Table of bulk modulus and formation energy for crystals of space group P4/mmm

I ran PET-OMAD-S calculations in UPET 0.3.1 for 10 crystals of space group P4/mmm, and the table collects the resulting bulk modulus and formation energy.

```
crystal     bulk modulus (GPa)  formation energy (eV/atom)
Cs2SrSnCl6                23.4                      -1.900
Ca2CdSnS4                 62.6                      -1.355
NaSc2CuTe4                56.0                      -0.781
LaSn2Pb                   53.5                      -0.512
CaSnBi2                   46.5                      -0.453
Ge2SeS                    65.0                      -0.246
La6MgAl                   34.7                      -0.191
InAg6Sn                  103.8                      -0.042
Al7In                     72.6                       0.073
PdIr                     276.4                       0.174
```

The highest formation energy in the table belongs to PdIr (0.174 eV/atom), and the lowest to Cs2SrSnCl6 (-1.900 eV/atom). If you compare formation energies and bulk moduli, the crystals with the higher formation energies mostly also have the higher bulk moduli. La6MgAl goes against this. Its formation energy is higher than that of Ca2CdSnS4 (-0.191 eV/atom against -1.355 eV/atom), yet its bulk modulus is lower (34.7 GPa against 62.6 GPa). A similar case is CaSnBi2 against NaSc2CuTe4. The formation energy of CaSnBi2 is higher (-0.453 eV/atom versus -0.781 eV/atom), but its bulk modulus of 46.5 GPa is lower than the 56.0 GPa of NaSc2CuTe4. Splitting the table helps here: the 5 crystals that contain tin average -0.852 eV/atom in formation energy, the others -0.194 eV/atom.